Comparing surface energy and density of states near the Fermi level across films with (11-20) faces that contain bismuth

All values in the table are calculated results: the surface energy and density of states near the Fermi level of 9 films with (11-20) faces that contain bismuth, obtained with PBE in GPAW.

```
crystal          crystal structure   film  surface energy (J/m²)  DOS within 0.2 eV of the Fermi level (states/eV per atom)
ZnSiBi2(11-20)                 R3m  6.8 Å                  0.218                                                       0.52
Bi(11-20)                     R-3m  4.6 Å                  0.226                                                       0.34
MgSnBi2(11-20)                 R3m  7.3 Å                  0.303                                                       0.69
ZnSnBi2(11-20)                 R3m  7.0 Å                  0.333                                                       0.61
CuAuSnBi(11-20)               P3m1  4.4 Å                  0.458                                                       0.36
NiPdBiSb(11-20)               P3m1  4.1 Å                  0.521                                                       0.57
Mn2BiSb(11-20)               P-6m2  4.2 Å                  0.611                                                       0.70
NiPdBi2(11-20)               P-3m1  6.4 Å                  0.760                                                       0.88
VMnBi2(11-20)                P-3m1  6.3 Å                  0.856                                                       0.90
```

- Most of the time, the crystals whose density of states near the Fermi level is higher are also the ones whose surface energy is higher.
- This does not hold for MgSnBi2(11-20) and CuAuSnBi(11-20), though: the density of states near the Fermi level of MgSnBi2(11-20) is higher (0.69 states/eV per atom compared with 0.36 states/eV per atom), yet its surface energy is lower than that of CuAuSnBi(11-20) (0.303 J/m² compared with 0.458 J/m²).
- Looking at the surface energy, the two ends are VMnBi2(11-20) (0.856 J/m²) and ZnSiBi2(11-20) (0.218 J/m²).